The numbers in this table are calculated, not measured: density, lattice parameter a and band gap for 17 crystals of space group Pmm2 that contain lead, from LDA runs in VASP 6.6.1.

```
crystal	density (g/cm³)	a (Å)	band gap (eV)
ZrTi2Pb3O9	8.2	3.94	1.91
HfTi2Pb3O9	9.1	3.94	1.90
TiSnPb2O6	8.8	3.97	2.31
TiNbPb2O6	8.6	3.98	0.00
ScNbPb2O6	8.1	3.98	2.25
ZrTiPb2O6	8.2	3.98	2.17
HfTiPb2O6	9.4	3.98	2.19
Zr2SnPbO6	7.2	4.05	1.49
ZrSnPb2O6	8.7	4.07	2.26
BaZr2PbO6	7.2	4.14	3.33
Si3Sn4Pb	5.5	4.30	0.00
La2Al3Pb	6.2	4.31	0.00
Ge3SnPb4	7.6	4.33	0.00
Cu3Ag3Pb2	11.4	4.38	0.00
Mg3Ag4Pt4Pb	11.7	5.19	0.00
MgAg4Pt4Pb3	13.8	5.40	0.00
BaZrSnPbO6	7.8	5.78	3.22
```

Band gap and density look unrelated in this set, at least as far as we can tell from the table. On average, the density is 12.3 g/cm³ for the 3 crystals that contain silver and 7.9 g/cm³ for the others. The density of MgAg4Pt4Pb3 is highest in the table at 13.8 g/cm³, while that of Si3Sn4Pb is lowest at 5.5 g/cm³.